For 19 crystals that contain oxygen, the volumes per atom were calculated with PET-OMat-S+D3(BJ) in UPET 0.3.1 and are given in the table. The mean atomic mass is given by the composition and needs no calculation.

| crystal | volume per atom (Å³) | mean atomic mass (u) |
|---|---|---|
| MgTi2P2O10 (P2_1/c) | 11.7 | 23 |
| Al3GaO6 (R3) | 8.9 | 25 |
| Sc2O3 (R-3c) | 11.7 | 28 |
| NaCoO2 (R-3m) | 9.3 | 28 |
| Zr2Al2O7 (C2/m) | 12.7 | 32 |
| ZnO (R3m) | 12.1 | 41 |
| Sr2TiO4 (I4/mmm) | 13.6 | 41 |
| HfAlGaMoO8 (Cm) | 12.4 | 42 |
| HfSiO4 (I4_1/amd) | 10.8 | 45 |
| MgWO4 (P2/c) | 11.2 | 45 |
| ZnRh2O4 (spinel) | 11.2 | 48 |
| TaNbO5 (Pm) | 14.1 | 51 |
| Ba2TiSnO6 (Fm-3m) | 13.6 | 54 |
| Bi2SeO5 (Aem2) | 16.1 | 72 |
| Gd2O3 (P-3m1) | 14.1 | 72 |
| YBi2ClO4 (P4/mmm) | 16.6 | 76 |
| TiHgBi2O6 (P4mm) | 15.3 | 76 |
| SnPbO2 (P4mm) | 18.4 | 89 |
| YBiTeO2 (I4mm) | 19.3 | 91 |

The mean atomic mass and the volume per atom tend to rise together across the table. The tendency does not hold for ZnRh2O4 and Zr2Al2O7. Although ZnRh2O4 has a higher mean atomic mass, 48 u against 32 u, its volume per atom of 11.2 Å³ is smaller than the 12.7 Å³ of Zr2Al2O7. The volume per atom ranges from 8.9 Å³ for Al3GaO6 to 19.3 Å³ for YBiTeO2.